## Minimum direct gaps for a set of crystals of space group Pnma

VASP calculations with PBE0 gave the minimum direct gaps of the 7 crystals of space group Pnma in the table. Geometries come from an earlier relaxation with PBEsol. The mean atomic mass is given by the formula rather than calculated.

```
crystal  mean atomic mass (u)  minimum direct gap (eV)
CsPbBr3                 116.0                      4.5
CsPbCl3                  89.3                      5.2
Sc2PbS4                  60.8                      3.3
HfCdO3                   67.8                      4.9
K2Te3                    92.2                      2.3
CdTiO3                   41.7                      4.4
CdSnO3                   55.8                      3.3
```

The minimum direct gap is largest for CsPbCl3 (5.2 eV) and smallest for K2Te3 (2.3 eV). A plot of mean atomic mass against minimum direct gap for these crystals would show scatter rather than a trend.